Table 1 lists the volume per atom, effective electron mass and formation energy of 20 crystals that contain barium, calculated at the PBE level with Quantum ESPRESSO. From the formula alone, the mean atomic mass is fixed, so it is not a computed result.

| crystal | volume per atom (Å³) | electron mass (mₑ) | formation energy (eV/atom) | mean atomic mass (u) |
|---|---|---|---|---|
| BaPbSO (R3m) | 24.9 | 0.301 | -1.5065 | 98.15 |
| BaSr3Cl4F4 (I4mm) | 21.4 | 0.597 | -3.2643 | 51.50 |
| Ba3Al3Si2GeH3 (R3) | 21.4 | 0.257 | -0.4813 | 52.06 |
| Ba2Bi2O5 (P2_1/c) | 19.8 | 0.665 | -1.9040 | 85.85 |
| Ba2SO5 (C2/m) | 18.7 | 0.510 | -2.2938 | 48.34 |
| BaPbSO5 (Cm) | 17.8 | 0.814 | -1.8883 | 57.07 |
| Ba2SnO4 (Pbam) | 17.5 | 0.386 | -2.2045 | 65.34 |
| Ba2ZrPbO6 (Fm-3m) | 15.7 | 0.367 | -2.4866 | 66.91 |
| BaLiGaF6 (P312) | 15.2 | 0.597 | -3.1616 | 36.44 |
| BaSrHf2O6 (P4/mmm) | 14.6 | 0.491 | -3.3573 | 67.79 |
| Ba2ZrTiO6 (Amm2) | 14.4 | 0.745 | -3.1909 | 50.97 |
| Ba2HfTiO6 (Fm-3m) | 13.9 | 0.697 | -3.2113 | 59.70 |
| BaSc2HfO6 (R32) | 13.5 | 0.502 | -3.1742 | 50.17 |
| BaSrTiSnO6 (F-43m) | 13.4 | 0.468 | -2.6357 | 48.75 |
| BaTiAlBO6 (R3) | 13.4 | 2.070 | -2.8355 | 31.90 |
| BaLiF3 (cubic perovskite) | 13.2 | 0.608 | -3.4865 | 40.25 |
| BaTiO3 (cubic perovskite) | 13.1 | 0.611 | -3.0868 | 46.64 |
| Ba2SrTi4PbO12 (Cm) | 13.1 | 0.857 | -2.9125 | 47.65 |
| BaSr2Ti2SnO9 (P3m1) | 13.0 | 1.241 | -2.7816 | 44.73 |
| BaCaTi2O6 (P4/mmm) | 12.3 | 0.598 | -3.0844 | 36.91 |

With few exceptions, the volume per atom is larger where the mean atomic mass is higher. One departure from this trend involves Ba2HfTiO6 and Ba2SO5: although the mean atomic mass of Ba2HfTiO6 is higher (59.70 u versus 48.34 u), its volume per atom, 13.9 Å³, is smaller than that of Ba2SO5, 18.7 Å³. The volume per atom ranges from 12.3 Å³ for BaCaTi2O6 to 24.9 Å³ for BaPbSO.